We ran revPBE calculations in SIESTA for 17 crystals of space group Fm-3m. The table shows the resulting band gap and mean nearest-neighbour distance.

```
crystal,band gap (eV),mean nearest-neighbour distance (Å)
Sr2TiSnO6,2.7,2.16
Ba2ZrTiO6,2.2,2.21
ZrHfPb2O6,2.3,2.27
Ba2HfTiO6,2.3,2.21
BaSr3,0.0,4.14
Ba2CaOsO6,0.0,2.20
Ba2ZrRuO6,0.0,2.23
LaH3,0.0,2.43
WMoO6,0.1,1.92
Sr2TiTaO6,0.0,2.18
ZrTiPb2O6,2.4,2.18
Ba2NbRuO6,0.0,2.20
Ba3Sr,0.0,4.20
Na2YAuCl6,2.2,2.86
Na2YAuF6,1.1,2.41
Ca2HfSnO6,3.4,2.23
Na2YAuI6,1.4,3.25
```

The mean nearest-neighbour distance spans from 1.92 Å for WMoO6 to 4.20 Å for Ba3Sr. Knowing the mean nearest-neighbour distance of a crystal in this table does not help you guess its band gap. The mean nearest-neighbour distance of Ba2ZrTiO6 is 2.21 Å. That of Sr2TiTaO6 is 2.18 Å, almost the same. Still, their band gap values differ clearly: 2.2 eV and 0.0 eV.